**A survey of densities of states near the Fermi level in crystals that contain silicon**

The table summarizes WC results from GPAW for the densities of states near the Fermi level of 8 crystals that contain silicon. The geometries were taken from an earlier relaxation carried out with LDA. The mean atomic mass is included for reference. It follows from the formula and is not an outcome of the calculations.

| crystal | structure | mean atomic mass (u) | DOS within 0.2 eV of the Fermi level (states/eV per atom) |
|---|---|---|---|
| FeCoIrSi | F-43m | 84 | 1.1 |
| MnSi | P2_13 | 42 | 0.7 |
| ZrVSi2 | Pmn2_1 | 50 | 0.7 |
| FeCoRuSi | F-43m | 61 | 0.5 |
| TiSiGe | Fdd2 | 50 | 0.4 |
| Ni4Si3Ge | R3 | 49 | 0.3 |
| Zn3SiTe | Pmmm | 70 | 0.3 |
| MoSiGe | I4mm | 66 | 0.1 |

The highest density of states near the Fermi level in the table belongs to FeCoIrSi (1.1 states/eV per atom), and the lowest to MoSiGe (0.1 states/eV per atom). Knowing the mean atomic mass of a crystal here tells us little about its density of states near the Fermi level. The 3 crystals that contain germanium have a mean density of states near the Fermi level of 0.3 states/eV per atom, compared with 0.7 states/eV per atom for the rest.